**Table of ionisation energy and band gap for films that contain oxygen**

Below are the ionisation energy and band gap for 12 films that contain oxygen. All values come from PBE+D4 calculations that I ran in CP2K 2026.2. All structures used here had already been relaxed with PBE.

| crystal | crystal structure | film | ionisation energy (eV) | band gap (eV) |
|---|---|---|---|---|
| Sr4As2O(100) | I4/mmm | 4.9 Å | 2.684 | 0.845 |
| MgO(001) | rock salt | 8.5 Å | 5.188 | 3.625 |
| NaAuO2(100) | C2/m | 11.9 Å | 5.564 | 0.865 |
| ZnO(10-10) | wurtzite | 11.4 Å | 5.896 | 0.937 |
| LuAlO3(11-20) | R3c | 5.2 Å | 5.963 | 3.326 |
| LuInO3(100) | C2/m | 17.5 Å | 6.182 | 1.914 |
| BiSbO4(010) | Cmmm | 3.7 Å | 6.360 | 0.724 |
| AlHO2(110) | Pnma | 4.1 Å | 6.563 | 3.964 |
| Ga2O3(100) | C2/m | 18.2 Å | 7.124 | 1.961 |
| AlGaO3(001) | C2/m | 11.2 Å | 7.131 | 1.297 |
| Al2O3(10-11) | R-3c | 6.0 Å | 8.114 | 4.774 |
| TeO3(11-20) | R-3c | 10.1 Å | 8.675 | 0.161 |

No crystal in the table exceeds Al2O3(10-11) in band gap (4.774 eV), and none falls below TeO3(11-20) (0.161 eV). Band gap and ionisation energy do not appear to be related in any obvious way here. I split the table into the 4 crystals that contain aluminium and the remainder. The mean band gap is 3.340 eV in the first group and 1.379 eV in the second.